## Results for films with (110) faces: surface energy, net spin moment per atom and mean nearest-neighbour distance

This section turns to 9 films with (110) faces, whose surface energy, net spin moment per atom and mean nearest-neighbour distance were computed with PBE as implemented in VASP and are listed in the table that follows.

| crystal | crystal structure | film | surface energy (J/m²) | net moment per atom (μB) | mean nearest-neighbour distance (Å) |
|---|---|---|---|---|---|
| MnGa(110) | P4/mmm | 7.7 Å | 1.412 | 1.37 | 2.628 |
| Al2CoAg(110) | P4/mmm | 6.1 Å | 1.435 | 0.15 | 2.550 |
| ZnFeNiSn(110) | P4mm | 6.4 Å | 0.720 | 0.64 | 2.544 |
| VCo2Sn(110) | Heusler | 6.4 Å | 1.589 | 0.35 | 2.517 |
| ScHfCo2(110) | Heusler | 4.4 Å | 1.609 | 0.00 | 2.498 |
| Al2CoRh(110) | P4/mmm | 8.3 Å | 1.968 | 0.07 | 2.476 |
| FeNi(110) | P4mm | 5.3 Å | 2.318 | 1.78 | 2.470 |
| Fe2CoNi(110) | P4/mmm | 7.2 Å | 2.333 | 1.97 | 2.457 |
| Fe2Ni3(110) | I4/mmm | 3.5 Å | 2.241 | 1.58 | 2.420 |

Of all the crystals listed, Fe2CoNi(110) shows the highest surface energy (2.333 J/m²), while the lowest surface energy belongs to ZnFeNiSn(110) (0.720 J/m²). As a rough tendency, rather than a strict rule, the mean nearest-neighbour distance is smaller for those crystals whose surface energy is higher. The comparison between MnGa(110) and ZnFeNiSn(110) does not fit this picture. The surface energy of MnGa(110) is 1.412 J/m², higher than the 0.720 J/m² of ZnFeNiSn(110), but the mean nearest-neighbour distance of MnGa(110) is larger, at 2.628 Å compared with 2.544 Å.